**Calculated substitution energy and maximum gap near the Fermi level for point defects in crystals that contain indium**

The following substitution energy and maximum gap near the Fermi level of 11 point defects in crystals that contain indium were calculated with VASP at the PBE+D3(BJ) level.

\begin{tabular}{lrrrr}
\hline
crystal & crystal structure & defect & substitution energy (eV) & max. gap near the Fermi level (eV) \\
\hline
In4Se3S & P3m1 & Ga-doped, cell of 32 atoms & -0.08 & 0.4 \\
Ga2In2TeSe3 & Cm & Br-doped, +1\% biaxial strain in the (100) plane, cell of 32 atoms & 0.57 & 0.3 \\
Ga3InSe3S & P3m1 & Cd-doped, cell of 32 atoms & 0.90 & 0.5 \\
Ga3InSe4 & P3m1 & Sn-doped, cell of 32 atoms & 1.08 & 0.3 \\
GaInSeS & R3m & Pb-doped, cell of 28 atoms & 1.50 & 0.3 \\
Ga2In2Se3S & P3m1 & P-doped, cell of 32 atoms & 1.51 & 0.2 \\
GaInSe2 & P-6m2 & Si-doped, cell of 32 atoms & 1.56 & 0.2 \\
GaInS2 & R3m & Ge-doped, cell of 28 atoms & 1.63 & 0.6 \\
Ga3InS4 & P3m1 & Si-doped, cell of 32 atoms & 1.63 & 1.0 \\
In2SeS & R3m & As-doped, cell of 28 atoms & 1.65 & 0.2 \\
GaIn3Se3S & P3m1 & Sb-doped, −3\% biaxial strain in the (0001) plane, cell of 32 atoms & 2.43 & 0.7 \\
\hline
\end{tabular}

The substitution energy of Sb-doped GaIn3Se3S, 2.43 eV, is the highest substitution energy listed, while that of Ga-doped In4Se3S, −0.08 eV, is the lowest substitution energy. In this set, maximum gaps near the Fermi level and substitution energies vary without any clear connection.